### Calculated values of maximum zone-centre phonon frequency without LO shift and density across crystals of space group I-42m

For 15 crystals of space group I-42m, the maximum zone-centre phonon frequency without LO shift and density were calculated with PET-OMAD-S using UPET, and the results are collected in the table below. Note on the mean atomic mass: it follows from the composition and is not an output of the calculations.

| crystal | mean atomic mass (u) | max. phonon at Γ, no LO shift (cm⁻¹) | density (g/cm³) |
|---|---|---|---|
| Au3AsS4 | 99 | 269.0 | 7.616 |
| Ga4GeSn3 | 88 | 186.9 | 6.825 |
| Cu2HgGeTe4 | 114 | 215.8 | 6.708 |
| La2WO6 | 62 | 943.0 | 6.062 |
| CsAg2SbTe4 | 123 | 185.4 | 5.713 |
| NaAg2SbTe4 | 109 | 179.4 | 5.271 |
| AlGa2InAs4 | 73 | 353.3 | 5.010 |
| La2CrO6 | 47 | 913.7 | 4.883 |
| Cu2HgCl4 | 67 | 244.7 | 4.778 |
| Rb3TaO8 | 47 | 884.6 | 4.737 |
| Cu2ZnSnS4 | 55 | 338.9 | 4.703 |
| GaInCu2S4 | 55 | 351.3 | 4.693 |
| Ga3InP4 | 56 | 370.4 | 4.357 |
| Li3AsTe4 | 76 | 388.8 | 4.258 |
| K3AsS4 | 40 | 402.4 | 1.925 |

- Of the crystals listed, La2WO6 has the highest maximum zone-centre phonon frequency without LO shift (943.0 cm⁻¹) and NaAg2SbTe4 the lowest (179.4 cm⁻¹).
- As a rule, though not in every case, the mean atomic mass is lower where the maximum zone-centre phonon frequency without LO shift is higher.
- The tendency does not hold for Li3AsTe4 and Cu2ZnSnS4. The maximum zone-centre phonon frequency without LO shift is 388.8 cm⁻¹ for Li3AsTe4 and 338.9 cm⁻¹ for Cu2ZnSnS4, while the mean atomic mass is 76 u and 55 u respectively, so the mean atomic mass of Li3AsTe4 is higher.
- For Ga4GeSn3, the maximum zone-centre phonon frequency without LO shift is 186.9 cm⁻¹ and the mean atomic mass 88 u. For CsAg2SbTe4, the figures are 185.4 cm⁻¹ and 123 u, so a similar maximum zone-centre phonon frequency without LO shift comes with a clearly different mean atomic mass.